## Crystals of space group P-3m1: formation energy and maximum atomic spin moment

The table below gives the formation energy and maximum atomic spin moment of 7 crystals of space group P-3m1, calculated with WC in SIESTA 5.4.2. Mean atomic masses are derived from the formulas and are not outputs of the calculations.

| crystal | formation energy (eV/atom) | mean atomic mass (u) | max. spin moment of an atom (μB) |
|---|---|---|---|
| Cr4Sn2CN | -0.16 | 59 | 1.113 |
| CoRu5 | 0.06 | 94 | 1.119 |
| MgNi2O3 | -1.40 | 32 | 1.576 |
| CoNi2 | -0.01 | 59 | 1.658 |
| Mn4Sn2CN | -0.11 | 60 | 2.107 |
| Al2FeCo3 | -0.44 | 48 | 2.662 |
| AlFe2Co3 | -0.26 | 53 | 2.757 |

- The formation energy ranges from -1.40 eV/atom for MgNi2O3 to 0.06 eV/atom for CoRu5.
- Crystals with a higher formation energy tend to have a higher mean atomic mass as well.
- One exception is CoNi2. Its formation energy of -0.01 eV/atom is higher than the -0.11 eV/atom of Mn4Sn2CN, but its mean atomic mass, 59 u, is lower than that of Mn4Sn2CN, 60 u.